What follows is a table of 10 films with (11-20) faces that contain nitrogen with their ionisation energy, band gap and electron affinity. None of the values is measured. All were calculated at the PBEsol level using SIESTA. The structures used here were not relaxed with the same method. They had been relaxed earlier with r2SCAN.

| crystal | crystal structure | film | ionisation energy (eV) | band gap (eV) | electron affinity (eV) |
|---|---|---|---|---|---|
| Al2In2P3N(11-20) | P3m1 | 7.7 Å | 5.332 | 1.2 | 4.131 |
| Ga2PN(11-20) | P3m1 | 5.3 Å | 5.313 | 1.0 | 4.267 |
| In5P3N2(11-20) | R3m | 7.8 Å | 5.096 | 0.7 | 4.395 |
| ScGaN2(11-20) | P3m1 | 5.0 Å | 4.223 | 1.5 | 2.679 |
| ScInN2(11-20) | P3m1 | 3.6 Å | 4.254 | 1.7 | 2.519 |
| In3AsPN(11-20) | P3m1 | 7.9 Å | 5.022 | 0.7 | 4.364 |
| GaInAsN(11-20) | P3m1 | 3.7 Å | 5.288 | 1.9 | 3.374 |
| InAlN2(11-20) | R3m | 9.9 Å | 5.092 | 0.9 | 4.152 |
| B2PN(11-20) | R3m | 5.8 Å | 5.357 | 1.1 | 4.217 |
| AlBSbN(11-20) | P3m1 | 3.4 Å | 4.776 | 1.7 | 3.071 |

If we separate out the 5 crystals that contain phosphorus, their mean band gap is 0.9 eV, against 1.5 eV for the rest. If we compare the band gap with the electron affinity, the one generally rises as the other falls, though not in every case. The tendency does not always hold. For GaInAsN(11-20) the band gap is 1.9 eV, for ScGaN2(11-20) it is 1.5 eV. The electron affinity of GaInAsN(11-20) is 3.374 eV, which is larger than the 2.679 eV of ScGaN2(11-20).